The table below lists the band gap and volume per atom of 7 crystals of space group P-43m, all calculated with SCAN in GPAW 26.7.0.

```
crystal   band gap (eV)  volume per atom (Å³)
AlB3P4             1.27                13.773
Be4SeS3            3.13                15.102
AlGa3P4            1.91                20.506
Ga3InP4            1.57                21.664
Ga3InAs4           0.41                24.076
Ga3InSb4           0.00                29.873
Ca4GeBr4           0.69                35.329
```

Be4SeS3 has the largest band gap in the table, at 3.13 eV. The smallest band gap belongs to Ga3InSb4, at 0.00 eV. On the whole, the volume per atom goes down as the band gap goes up: where the band gap is larger, the volume per atom is mostly smaller.

An example that does not fit is AlGa3P4, whose band gap of 1.91 eV is larger than the 1.27 eV of AlB3P4, while its volume per atom, at 20.506 Å³, is larger than the 13.773 Å³ of AlB3P4. The 3 crystals that contain indium have a mean band gap of 0.66 eV, the others one of 1.75 eV.